**Calculated density of states near the Fermi level, Fermi velocity and mean nearest-neighbour distance, crystals of space group P4/mmm**

The following table holds density of states near the Fermi level, Fermi velocity and mean nearest-neighbour distance of 14 crystals of space group P4/mmm, as computed with PBE in SIESTA.

| crystal | DOS within 0.2 eV of the Fermi level (states/eV per atom) | mean Fermi velocity (×10⁵ m/s) | mean nearest-neighbour distance (Å) |
|---|---|---|---|
| CuBiS2 | 0.4 | 3.23 | 2.7205 |
| LiNiO2 | 0.7 | 3.27 | 1.9221 |
| TiTaCN | 0.3 | 7.89 | 2.1841 |
| WMo3 | 0.5 | 4.66 | 2.7453 |
| Ti2CuRu | 1.0 | 2.48 | 2.6646 |
| Al2RhIr | 0.3 | 4.54 | 2.6120 |
| AlPbAsSe | 0.2 | 9.77 | 2.8988 |
| ZrHfGe2 | 0.2 | 4.11 | 2.7358 |
| HfNbSiC | 0.4 | 4.89 | 2.4487 |
| Be2PtRu | 0.6 | 4.86 | 2.4036 |
| Nb2RuMo | 0.5 | 3.84 | 2.7712 |
| NbIrRu2 | 1.0 | 4.63 | 2.7617 |
| CuW | 0.8 | 4.82 | 2.6462 |
| NaInO | 0.2 | 5.31 | 2.3238 |

The mean nearest-neighbour distance and the Fermi velocity vary here without any clear connection. For the mean nearest-neighbour distance, AlPbAsSe leads the table with 2.8988 Å, and LiNiO2 comes last with 1.9221 Å.